Calculations with r2SCAN, performed in VASP, provide the transverse speeds of sound of the 6 crystals of space group P4/mmm tabulated below. The mean atomic mass in the table is not a calculated result but follows directly from the chemical formula.

| crystal | mean atomic mass (u) | transverse speed of sound (km/s) |
|---|---|---|
| AlNi | 43 | 3.73 |
| KLaHf2O6 | 63 | 3.64 |
| CaCdO2 | 46 | 3.50 |
| SnSF2 | 47 | 3.16 |
| GeSnSe2 | 87 | 2.54 |
| In2AsP | 84 | 2.45 |

The transverse speed of sound and the mean atomic mass show a broad tendency to run in opposite directions. Crystals with a higher transverse speed of sound mostly have a lower mean atomic mass. The trend does not hold for all pairs. The transverse speed of sound of KLaHf2O6 is higher than that of CaCdO2 (3.64 km/s against 3.50 km/s), but its mean atomic mass is higher (63 u against 46 u).